Calculated density and lattice parameter a for crystals of space group P4/mmm that contain silicon

For 6 crystals of space group P4/mmm that contain silicon, the density and lattice parameter a were calculated with RPBE in SIESTA 5.4.2 and are given in the table. Unlike the other values, the mean atomic mass is obtained from the formula alone.

| crystal | density (g/cm³) | a (Å) | mean atomic mass (u) |
|---|---|---|---|
| WSi2 | 8.1 | 3.04 | 80 |
| HfSiCN | 8.3 | 3.26 | 58 |
| Co2PtRuSi8 | 6.1 | 3.86 | 53 |
| Co2PdRuSi8 | 5.2 | 3.84 | 46 |
| Co2NiRuSi8 | 5.0 | 3.83 | 42 |
| FeSi2 | 4.9 | 2.72 | 37 |

No systematic connection between the lattice parameter a and the density can be made out from the values listed. Co2PtRuSi8 has the largest lattice parameter a of the table, 3.86 Å, and FeSi2 the smallest, 2.72 Å. Crystals that contain ruthenium, 3 in number, have a mean lattice parameter a of 3.84 Å. For the others the mean is 3.01 Å. Replacing one element by the next in its group gives the series Co2NiRuSi8 3.83 Å, Co2PdRuSi8 3.84 Å, Co2PtRuSi8 3.86 Å. The lattice parameter a increases throughout.